## A table of volume per atom and formation energy for crystals of space group R3m that contain antimony

We calculated the volume per atom and formation energy of 9 crystals of space group R3m that contain antimony with PBEsol, using VASP, and collect the results here. The mean atomic mass is included for reference and follows from the formula, not from any calculation.

| crystal | volume per atom (Å³) | formation energy (eV/atom) | mean atomic mass (u) |
|---|---|---|---|
| Al2Ga2Sb3As | 27.494 | -0.14 | 79.20 |
| Al4Ga4Sb7As | 28.123 | -0.13 | 82.13 |
| GaCdSbSe | 28.374 | -0.33 | 95.72 |
| In5SbAs4 | 29.493 | -0.16 | 99.55 |
| In8Sb3As4P | 30.214 | -0.12 | 100.91 |
| Ga2In3Sb5 | 32.219 | -0.07 | 109.27 |
| In5Sb4As | 33.351 | -0.09 | 113.61 |
| Fe2Pt2SnSb | 18.691 | -0.09 | 123.72 |
| GaInBiSb | 33.159 | 0.01 | 128.82 |

If you sort the crystals by mean atomic mass, the formation energy mostly increases along with it, though a few crystals break the pattern. One exception is GaCdSbSe, with a mean atomic mass of 95.72 u and a formation energy of -0.33 eV/atom, compared with Al2Ga2Sb3As, with a mean atomic mass of 79.20 u and a formation energy of -0.14 eV/atom. Its mean atomic mass is higher, but its formation energy is lower. If we split the table, the 5 crystals that contain indium come to a mean formation energy of -0.09 eV/atom, compared with -0.17 eV/atom for the remaining ones.